**Calculated change in volume per atom, distance to the site's neighbours and maximum gap near the Fermi level for selenium-doped crystals that contain oxygen**

9 selenium-doped crystals that contain oxygen were calculated with r2SCAN+D3(BJ)-ATM in the unnamed plane-wave code. The table gives their change in volume per atom, distance to the site's neighbours and maximum gap near the Fermi level.

| crystal | crystal structure | defect | change in volume (%) | mean distance to neighbours (Å) | max. gap near the Fermi level (eV) |
|---|---|---|---|---|---|
| Si2N2O | Cmc2_1 | Se-doped, cell of 60 atoms | 1.213 | 2.208 | 5.2 |
| LaBiTe2O | P4/nmm | Se-doped, cell of 30 atoms | -1.108 | 2.647 | 0.7 |
| Ba2LaRuO6 | P-1 | Se-doped, cell of 40 atoms | 3.596 | 2.394 | 0.9 |
| Na3InP2O8 | C2/m | Se-doped, cell of 42 atoms | 4.526 | 2.172 | 3.7 |
| LiTaO3 | R3c | Se-doped, cell of 40 atoms | 4.858 | 2.431 | 2.3 |
| SrTiO3 | I4/mcm | Se-doped, cell of 40 atoms | 5.120 | 2.335 | 1.9 |
| NbAlO4 | C2/m | Se-doped, cell of 48 atoms | 3.015 | 2.279 | 2.8 |
| ZnGeO3 | R3c | Se-doped, cell of 40 atoms | 5.096 | 2.265 | 1.4 |
| ZnSnO3 | R-3 | Se-doped, cell of 40 atoms | 2.122 | 2.475 | 1.6 |

Crystals with a larger maximum gap near the Fermi level mostly have a smaller distance to the site's neighbours. Compare Se-doped LiTaO3 with Se-doped ZnGeO3: maximum gap near the Fermi level 2.3 eV and 1.4 eV, distance to the site's neighbours 2.431 Å and 2.265 Å. Here the larger maximum gap near the Fermi level comes with the larger distance to the site's neighbours. Se-doped ZnSnO3 and Se-doped Ba2LaRuO6 also go against the tendency. The maximum gap near the Fermi level of Se-doped ZnSnO3 is larger, 1.6 eV compared with 0.9 eV, while the distance to the site's neighbours of Se-doped ZnSnO3 is larger, 2.475 Å compared with 2.394 Å for Se-doped Ba2LaRuO6. Of all entries, Se-doped Si2N2O reaches the largest maximum gap near the Fermi level (5.2 eV), while Se-doped LaBiTe2O has the smallest (0.7 eV).